For 8 crystals of space group P-3m1, we calculated the density and net spin moment per atom with PBE, using Quantum ESPRESSO, and collect the results here.

<table>
<tr><th>crystal</th><th>density (g/cm³)</th><th>net moment per atom (μB)</th></tr>
<tr><td>Hf4Cr2CN</td><td>11.226</td><td>0.6</td></tr>
<tr><td>Co2Ru3</td><td>10.151</td><td>0.5</td></tr>
<tr><td>Al6Co3AgPt2</td><td>8.593</td><td>0.1</td></tr>
<tr><td>Co3B</td><td>8.107</td><td>0.8</td></tr>
<tr><td>MnCuTe2</td><td>7.019</td><td>1.0</td></tr>
<tr><td>Cr5Te8</td><td>6.387</td><td>1.1</td></tr>
<tr><td>Cs2MgTiBr6</td><td>3.921</td><td>0.2</td></tr>
<tr><td>Cs2CrAgCl6</td><td>3.385</td><td>0.3</td></tr>
</table>

In this table, density and net spin moment per atom show no clear relation. For the 3 crystals that contain cobalt, the mean density is 8.950 g/cm³, compared with 6.388 g/cm³ for all other entries. Densities from PBE are usually slightly too low, since its volumes are slightly larger than measured.